Films with (010) faces, with calculated ionisation energy, minimum direct gap and electron affinity

For 7 films with (010) faces, the ionisation energy, minimum direct gap and electron affinity were calculated with HISS+SOC in the unnamed plane-wave code and collected in the table below. The geometries used here came from an earlier relaxation with HSE06.

| crystal | crystal structure | film | ionisation energy (eV) | minimum direct gap (eV) | electron affinity (eV) |
|---|---|---|---|---|---|
| TaGaO4(010) | P2/c | 11.2 Å | 9.41 | 5.7 | 3.70 |
| NbGaO4(010) | P2/c | 11.1 Å | 9.23 | 5.2 | 4.04 |
| HfO2(010) | Pnma | 8.2 Å | 8.90 | 6.5 | 2.62 |
| SrAgBiSe3(010) | P2_1/m | 10.4 Å | 6.02 | 1.9 | 4.13 |
| YS2(010) | C2/m | 8.5 Å | 5.92 | 3.3 | 2.59 |
| Ag2SnTe2Se(010) | Cmc2_1 | 13.4 Å | 5.43 | 1.1 | 4.34 |
| Sr2ZnBiP(010) | P2_1/m | 6.7 Å | 4.02 | 1.2 | 2.85 |

Crystals with a higher ionisation energy tended to have a larger minimum direct gap as well. The tendency did not hold for TaGaO4(010) and HfO2(010). With a higher ionisation energy (9.41 eV against 8.90 eV), TaGaO4(010) nevertheless had the smaller minimum direct gap of the two (5.7 eV against 6.5 eV). HfO2(010) showed the largest minimum direct gap in the table (6.5 eV), while the smallest minimum direct gap, 1.1 eV, was found for Ag2SnTe2Se(010).